Here are 13 crystals of three elements with their density of states near the Fermi level and Fermi velocity. The values were calculated with r2SCAN, using VASP 6.6.1. For the crystal structures, a relaxation with another method, LDA, was done first. The mean atomic mass is not a result of the calculations. It follows directly from the formula.

```json
[
  {"crystal": "Ga2SbP", "structure": "Cm", "mean atomic mass (u)": 73.05, "DOS within 0.2 eV of the Fermi level (states/eV per atom)": 0.318, "mean Fermi velocity (×10⁵ m/s)": 9.710},
  {"crystal": "GaSiGe2", "structure": "P2", "mean atomic mass (u)": 60.77, "DOS within 0.2 eV of the Fermi level (states/eV per atom)": 0.329, "mean Fermi velocity (×10⁵ m/s)": 11.256},
  {"crystal": "TaPbSe2", "structure": "P-6m2", "mean atomic mass (u)": 136.52, "DOS within 0.2 eV of the Fermi level (states/eV per atom)": 0.344, "mean Fermi velocity (×10⁵ m/s)": 5.411},
  {"crystal": "AgAuSb2", "structure": "Cmmm", "mean atomic mass (u)": 137.09, "DOS within 0.2 eV of the Fermi level (states/eV per atom)": 0.366, "mean Fermi velocity (×10⁵ m/s)": 12.958},
  {"crystal": "In2SbP", "structure": "Cm", "mean atomic mass (u)": 95.59, "DOS within 0.2 eV of the Fermi level (states/eV per atom)": 0.395, "mean Fermi velocity (×10⁵ m/s)": 8.672},
  {"crystal": "SiGe2Pb", "structure": "P2", "mean atomic mass (u)": 95.14, "DOS within 0.2 eV of the Fermi level (states/eV per atom)": 0.405, "mean Fermi velocity (×10⁵ m/s)": 9.941},
  {"crystal": "SnPbBi2", "structure": "R3m", "mean atomic mass (u)": 185.97, "DOS within 0.2 eV of the Fermi level (states/eV per atom)": 0.499, "mean Fermi velocity (×10⁵ m/s)": 10.590},
  {"crystal": "Ru2PS", "structure": "Pmm2", "mean atomic mass (u)": 66.29, "DOS within 0.2 eV of the Fermi level (states/eV per atom)": 0.552, "mean Fermi velocity (×10⁵ m/s)": 3.451},
  {"crystal": "NaTiS2", "structure": "R-3m", "mean atomic mass (u)": 33.74, "DOS within 0.2 eV of the Fermi level (states/eV per atom)": 0.566, "mean Fermi velocity (×10⁵ m/s)": 3.392},
  {"crystal": "InAuSb2", "structure": "R3m", "mean atomic mass (u)": 138.83, "DOS within 0.2 eV of the Fermi level (states/eV per atom)": 0.567, "mean Fermi velocity (×10⁵ m/s)": 6.694},
  {"crystal": "TiVGe2", "structure": "P-6m2", "mean atomic mass (u)": 61.02, "DOS within 0.2 eV of the Fermi level (states/eV per atom)": 0.575, "mean Fermi velocity (×10⁵ m/s)": 4.521},
  {"crystal": "TiTaW2", "structure": "Cmm2", "mean atomic mass (u)": 149.12, "DOS within 0.2 eV of the Fermi level (states/eV per atom)": 1.034, "mean Fermi velocity (×10⁵ m/s)": 3.846},
  {"crystal": "MnFePt", "structure": "P3m1", "mean atomic mass (u)": 101.95, "DOS within 0.2 eV of the Fermi level (states/eV per atom)": 1.264, "mean Fermi velocity (×10⁵ m/s)": 3.294}
]
```

AgAuSb2 has the highest Fermi velocity in the table, at 12.958 ×10⁵ m/s. The lowest Fermi velocity belongs to MnFePt, at 3.294 ×10⁵ m/s. There is a tendency for a higher Fermi velocity to go with a lower density of states near the Fermi level. It is a tendency, not a strict rule. The tendency does not hold for SnPbBi2 and TaPbSe2. Although SnPbBi2 has a higher Fermi velocity (10.590 ×10⁵ m/s against 5.411 ×10⁵ m/s), its density of states near the Fermi level (0.499 states/eV per atom) is higher than that of TaPbSe2 (0.344 states/eV per atom).